Calculated distance to the site's neighbours and density of states near the Fermi level for point defects in crystals that contain tungsten

We ran PBEsol calculations in VASP for 11 point defects in crystals that contain tungsten. The table gives the resulting distance to the site's neighbours and density of states near the Fermi level for each of them.

| crystal | crystal structure | defect | mean distance to neighbours (Å) | DOS within 0.4 eV of the Fermi level (states/eV per atom) |
|---|---|---|---|---|
| TaWCN | Pmm2 | 12.5% O, −2% biaxial strain in the (001) plane | 2.204 | 0.1 |
| ReWO6 | P4/mmm | Ta-doped, cell of 32 atoms | 1.951 | 0.1 |
| WSi2 | I4/mmm | 10% Ga, −0.5% biaxial strain in the (001) plane | 2.637 | 0.2 |
| WB2 | P6_3/mmc | S-doped, cell of 24 atoms | 1.981 | 0.2 |
| Ti2WSi6 | C222 | Zr-doped, cell of 36 atoms | 2.703 | 0.3 |
| Zr3W3C5 | Cm | 11.1% Hf | 2.243 | 0.4 |
| W3Mo5N8 | P-6m2 | 4.17% P | 2.305 | 0.4 |
| WMo | Pmmm | 12.5% Zr | 2.761 | 0.5 |
| WMo3 | P4/mmm | 25% Nb, +1.5% biaxial strain in the (001) plane | 2.751 | 0.6 |
| Ta2W3Mo2 | Fmm2 | 16.7% Nb | 2.753 | 0.6 |
| W7Mo | P-4m2 | 14.3% Zr | 2.958 | 0.6 |

The largest distance to the site's neighbours in the table belongs to W7Mo with 14.3% Zr, with 2.958 Å, and the smallest to Ta-doped ReWO6, with 1.951 Å. On the whole, a larger distance to the site's neighbours tends to come with a higher density of states near the Fermi level. This does not hold for WSi2 with 10% Ga and Zr3W3C5 with 11.1% Hf. The distance to the site's neighbours of WSi2 with 10% Ga is larger (2.637 Å against 2.243 Å), but its density of states near the Fermi level of 0.2 states/eV per atom is lower than the 0.4 states/eV per atom of Zr3W3C5 with 11.1% Hf.